# The elastic constant C13, elastic constant C12 and effective electron mass of crystals of space group R3m

In this section we look at 6 crystals of space group R3m, whose elastic constant C13, elastic constant C12 and effective electron mass were calculated with PBEsol in the unnamed code and are given in the table below.

```json
[
  {"crystal": "BaTiO3", "C13 (GPa)": 42, "C12 (GPa)": 78.93, "electron mass (mₑ)": 0.96},
  {"crystal": "BaSrTi2O6", "C13 (GPa)": 58, "C12 (GPa)": 92.00, "electron mass (mₑ)": 0.77},
  {"crystal": "SrTiO3", "C13 (GPa)": 80, "C12 (GPa)": 107.09, "electron mass (mₑ)": 0.61},
  {"crystal": "Al4AsP3", "C13 (GPa)": 45, "C12 (GPa)": 53.95, "electron mass (mₑ)": 0.32},
  {"crystal": "B4AsP3", "C13 (GPa)": 44, "C12 (GPa)": 61.60, "electron mass (mₑ)": 0.31},
  {"crystal": "MgZnSe2", "C13 (GPa)": 35, "C12 (GPa)": 40.32, "electron mass (mₑ)": 0.13}
]
```

The table suggests that the effective electron mass generally follows the elastic constant C12: crystals whose elastic constant C12 is higher mostly have an effective electron mass that is larger too. The tendency does not hold for SrTiO3 and BaTiO3. With a higher elastic constant C12 (107.09 GPa against 78.93 GPa), SrTiO3 still has a smaller effective electron mass (0.61 mₑ against 0.96 mₑ).